**Point defects in crystals that contain silicon: defect formation energy and maximum gap near the Fermi level**

Here we list 15 point defects in crystals that contain silicon together with their defect formation energy and maximum gap near the Fermi level. The values are results of PBEsol calculations that we run in Quantum ESPRESSO 7.5.

| crystal | crystal structure | defect | defect formation energy (eV) | max. gap near the Fermi level (eV) |
|---|---|---|---|---|
| Si3N4 | P6_3/m | Li interstitial, cell of 29 atoms | 2.01 | 4.2 |
| HfSiSn2O8 | Immm | Hf-on-Sn antisite, cell of 24 atoms | −5.42 | 2.3 |
| Si5SnC6 | Pm | Si vacancy (site 3 of 5), cell of 23 atoms | 6.56 | 0.4 |
| Si7SnC8 | Pm | Li interstitial, cell of 33 atoms | 2.03 | 1.3 |
| Li2SiO3 | Cmc2_1 | H interstitial, cell of 37 atoms | 3.56 | 4.8 |
| Si3Ge3N8 | P-6 | Ge interstitial, cell of 29 atoms | 4.90 | 2.6 |
| SiGe3O8 | P2 | Si-on-Ge antisite (site 3 of 3), cell of 24 atoms | −3.00 | 2.6 |
| Si5Ge3 | Pmm2 | Si-on-Ge antisite (site 2 of 3), cell of 32 atoms | −0.03 | 0.3 |
| Zr2SiGeO8 | I-4 | O interstitial, cell of 25 atoms | 2.10 | 3.9 |
| Al2SiO5 | P-1 | Al vacancy (site 3 of 4), cell of 31 atoms | 12.90 | 5.0 |
| SiGe2 | F222 | Si-on-Ge antisite (next to 2 Ge and 2 Si), −1% biaxial strain in the (110) plane, cell of 30 atoms | 0.02 | 0.3 |
| HfSiC2 | P6_3mc | Hf vacancy, cell of 31 atoms | 7.62 | 0.4 |
| Mg2SiSnN4 | I-4 | Sn interstitial, cell of 33 atoms | 7.75 | 0.4 |
| Ga2Si2O7 | C2/m | Si-on-Ga antisite, cell of 33 atoms | 0.12 | 3.5 |
| SiGeSn2O8 | Pm | Sn-on-Ge antisite, cell of 48 atoms | 0.10 | 1.7 |

In this table, defect formation energy and maximum gap near the Fermi level show no clear relation. The defect formation energy of the Li interstitial in Si3N4 (2.01 eV) is close to that of the Li interstitial in Si7SnC8 (2.03 eV), while their maximum gaps near the Fermi level differ clearly: 4.2 eV against 1.3 eV. All defects here carry no charge. We take their energies for atoms exchanged with the pure elements.